# Defect formation energy, outward shift of the neighbours and maximum shift of a host atom of point defects in crystals that contain nitrogen

For 8 point defects in crystals that contain nitrogen, the defect formation energy, outward shift of the neighbours and maximum shift of a host atom were calculated with PBEsol in Quantum ESPRESSO, and the results are collected in the table.

| crystal | crystal structure | defect | defect formation energy (eV) | mean outward shift of neighbours (Å) | max. shift of a host atom (Å) |
|---|---|---|---|---|---|
| HfTiN2 | P4/mmm | Hf-on-Ti antisite, cell of 32 atoms | -0.12 | 0.022 | 0.06 |
| Zr3Hf2CN4 | R3m | N vacancy (site 2 of 4), cell of 29 atoms | 3.42 | 0.068 | 0.08 |
| Sc3Al2N5 | C2/m | Al-on-Sc antisite (site 1 of 2), cell of 30 atoms | 1.63 | -0.071 | 0.09 |
| Sc2AlN3 | C2/m | Al-on-Sc antisite (site 1 of 2), cell of 24 atoms | 1.51 | -0.064 | 0.09 |
| MgTiAlInN4 | P3m1 | Mg vacancy, cell of 31 atoms | 5.09 | 0.028 | 0.10 |
| Y2InN3 | I4/mmm | N vacancy (next to 4 In and 2 Y), cell of 29 atoms | 1.55 | 0.021 | 0.13 |
| Al2GaN3 | P3m1 | Al vacancy (site 1 of 2), cell of 23 atoms | 9.35 | 0.227 | 0.23 |
| Si2Ge3SnN8 | Pm | Sn-on-Si antisite (site 1 of 2), cell of 28 atoms | 4.21 | 0.209 | 0.46 |

Crystals with a larger outward shift of the neighbours tend to have a higher defect formation energy as well. The trend does not hold everywhere. Compared with the Al-on-Sc antisite in Sc3Al2N5, the Hf-on-Ti antisite in HfTiN2 has a larger outward shift of the neighbours (0.022 Å against -0.071 Å), but its defect formation energy is lower (-0.12 eV against 1.63 eV). Among these crystals, the defect formation energy is highest for the Al vacancy in Al2GaN3 and lowest for the Hf-on-Ti antisite in HfTiN2, at 9.35 eV and -0.12 eV respectively. The energies assume neutral defects and take the pure elements as the source and sink of the exchanged atoms.